The values in the table below are the maximum atomic spin moments of 13 crystals of four elements, calculated with HSEsol using the unnamed code. The crystal structures themselves had been relaxed beforehand with PBEsol. The column with the mean atomic mass needs no calculation, as it is fixed by the formula.

| crystal | structure | mean atomic mass (u) | max. spin moment of an atom (μB) |
|---|---|---|---|
| MnFeSeS | R3m | 55 | 4.106 |
| LiVMnO4 | Cmcm | 25 | 4.062 |
| ScFeBi2O6 | R3 | 61 | 3.971 |
| LuScFe4O8 | C2/m | 41 | 3.729 |
| La2VFeS6 | Fm-3m | 58 | 3.643 |
| Ba2FeHgS4 | P4/mmm | 82 | 3.412 |
| CrHgPb2S4 | P4/mmm | 99 | 3.171 |
| InNi2SbO6 | R3 | 45 | 1.678 |
| Nb2VMoO8 | Cmm2 | 38 | 1.392 |
| Li4NbCu3O8 | C2/m | 27 | 0.991 |
| ZrRu2PbO6 | P4/mmm | 60 | 0.639 |
| RbAlCuN2 | P-4m2 | 41 | 0.538 |
| TiMo3CN3 | P3m1 | 49 | 0.418 |

- The largest maximum atomic spin moment belongs to MnFeSeS and the smallest maximum atomic spin moment belongs to TiMo3CN3, with values of 4.106 μB and 0.418 μB.
- The maximum atomic spin moment and the mean atomic mass do not seem to be connected in any obvious way here.
- The 5 crystals that contain iron have a mean maximum atomic spin moment of 3.772 μB, while the others average 1.611 μB.